## Crystals of space group Cm: formation energy, volume per atom, band gap and density

The formation energy, volume per atom, band gap and density given here for 12 crystals of space group Cm are computed values. They come from HSE06 calculations carried out with VASP 6.6.1.

| crystal | formation energy (eV/atom) | volume per atom (Å³) | band gap (eV) | density (g/cm³) |
|---|---|---|---|---|
| LaLu3Y2O9 | -3.6504 | 13.8 | 5.433 | 7.89 |
| LaY2Sc3O9 | -3.6290 | 12.9 | 4.907 | 5.12 |
| Mg5TeSeS3 | -1.3567 | 19.8 | 2.721 | 3.56 |
| Mg2TeS | -1.2397 | 27.6 | 2.805 | 3.13 |
| Al3GaTe2S4 | -0.9198 | 25.8 | 2.909 | 3.44 |
| Ag2HgSiTeSe2O | -0.5154 | 25.5 | 0.983 | 6.07 |
| Ag2HgSiTe3O | -0.4369 | 28.8 | 1.066 | 6.08 |
| GaAgHg2Se3S | -0.4352 | 26.4 | 0.734 | 6.67 |
| Cu2HgSnSe3S | -0.3921 | 24.0 | 0.518 | 6.18 |
| Cu2HgSiTe3S | -0.2860 | 25.9 | 0.923 | 6.18 |
| Ag2HgSiTe3S | -0.2522 | 29.8 | 1.117 | 5.98 |
| Au2HgSiTe3S | -0.1550 | 28.7 | 0.836 | 7.49 |

The volume per atom of Ag2HgSiTe3S is the largest in this set, at 29.8 Å³. At the other end, LaY2Sc3O9 has a volume per atom of 12.9 Å³. Sorting by formation energy roughly sorts the crystals by volume per atom as well. Where the formation energy is higher, the volume per atom is usually larger. Compare Cu2HgSnSe3S with Mg2TeS. The formation energy is -0.3921 eV/atom for Cu2HgSnSe3S and -1.2397 eV/atom for Mg2TeS. The volume per atom, however, is 24.0 Å³ for Cu2HgSnSe3S and 27.6 Å³ for Mg2TeS, so that of Cu2HgSnSe3S is smaller. Another exception is found for Cu2HgSiTe3S and Ag2HgSiTe3O. The formation energy of Cu2HgSiTe3S is higher, at -0.2860 eV/atom compared with -0.4369 eV/atom for Ag2HgSiTe3O. Yet the volume per atom of Cu2HgSiTe3S is smaller, at 25.9 Å³ compared with 28.8 Å³. Averaged over the 8 crystals that contain tellurium, the volume per atom is 26.5 Å³. Averaged over the rest, it is 19.3 Å³. For Cu2HgSiTe3S 25.9 Å³, Ag2HgSiTe3S 29.8 Å³, Au2HgSiTe3S 28.7 Å³, the volume per atom is not monotonic. The only change along the series is one element descending its group.